### Calculated mean nearest-neighbour distance and Young's modulus of crystals that contain niobium

For 11 crystals that contain niobium, the mean nearest-neighbour distance and Young's modulus were determined by calculation. The method was PET-OMat-S and the code was UPET.

| crystal | mean nearest-neighbour distance (Å) | Young's modulus (GPa) |
|---|---|---|
| KNaNbSe2 (P3m1) | 2.840 | 21.41 |
| NbAl2Co (I-4m2) | 2.727 | 110.88 |
| TiNbSiGe (Pmmn) | 2.588 | 147.56 |
| Nb3AlAgMo3 (Pmm2) | 2.580 | 142.42 |
| TaNbGaCo3 (P-6m2) | 2.496 | 222.60 |
| NbPd2MoSi2 (Pmn2_1) | 2.494 | 206.81 |
| Ta3Nb2C5 (Immm) | 2.237 | 431.59 |
| Ta7NbN8 (P-6m2) | 2.214 | 457.36 |
| HfNb2CN2 (C2/m) | 2.209 | 367.33 |
| Ta2Nb3WC3N3 (P31m) | 2.196 | 401.18 |
| TiNb3O8 (P2/m) | 2.022 | 265.65 |

On the whole, the data show an inverse tendency, with a smaller mean nearest-neighbour distance mostly found alongside a higher Young's modulus. One exception is Ta3Nb2C5 relative to TiNb3O8. The Young's modulus is 431.59 GPa for Ta3Nb2C5 and 265.65 GPa for TiNb3O8, but the mean nearest-neighbour distance of Ta3Nb2C5, 2.237 Å, is larger than the 2.022 Å of TiNb3O8.